**Table: transverse speed of sound, elastic constant C11, longitudinal speed of sound and density of crystals of space group R3m that contain oxygen**

The table below lists the transverse speed of sound, elastic constant C11, longitudinal speed of sound and density of 11 crystals of space group R3m that contain oxygen, calculated with SevenNet-0 in SevenNet.

```
crystal    transverse speed of sound (km/s)  C11 (GPa)  longitudinal speed of sound (km/s)  density (g/cm³)
YAgTeO                                  1.0      47.22                               2.793             6.80
ZrHfPb2O6                               2.4     219.22                               4.675             8.66
ZnCdO2                                  2.1     144.15                               4.863             5.96
HfTiCO                                  2.4     279.84                               5.109             9.40
Zn4CdO5                                 2.3     170.90                               5.314             5.69
NaTi4BiO8                               2.2     181.56                               5.443             5.29
ScZnInO4                                3.0     235.53                               6.340             5.25
YZnGaO4                                 3.1     210.02                               6.356             5.35
AlInO3                                  3.7     272.05                               7.086             5.60
MgScGaO4                                3.8     233.22                               7.437             4.15
AlGaO3                                  4.1     298.35                               7.828             4.87
```

HfTiCO has the highest density in the table, at 9.40 g/cm³, whereas the lowest density belongs to MgScGaO4, at 4.15 g/cm³. There is a general tendency for the longitudinal speed of sound to fall as the density rises: a higher density mostly goes with a lower longitudinal speed of sound. The trend does not hold everywhere. Compare HfTiCO and YAgTeO, with a density of 9.40 g/cm³ and 6.80 g/cm³ respectively. Although HfTiCO has the higher density, its longitudinal speed of sound of 5.109 km/s is higher than the 2.793 km/s found for YAgTeO.